Table of band gaps for crystals of three elements

I calculated the band gaps of 8 crystals of three elements with B3LYP, using Quantum ESPRESSO, and collected the results in the following table. Before these calculations, all structures had been relaxed with r2SCAN. The mean atomic mass was not calculated in the runs. It was worked out from the chemical formula.

```
crystal                    band gap (eV)  mean atomic mass (u)
Rb3ScCl6 (Fm-3m)                     6.0                    51
Cs2PtF6 (P-3m1)                      5.0                    64
MgHCl (P6_3/mmc)                     4.7                    20
Sc3AlN4 (P-43m)                      4.1                    27
CaTiO3 (cubic perovskite)            3.7                    27
SrTiO3 (cubic perovskite)            3.7                    37
Na4HgP2 (R-3m)                       2.1                    51
Rb4HgP2 (R-3m)                       1.8                    86
```

Sorting the crystals by mean atomic mass did not bring them into any recognisable order of band gap.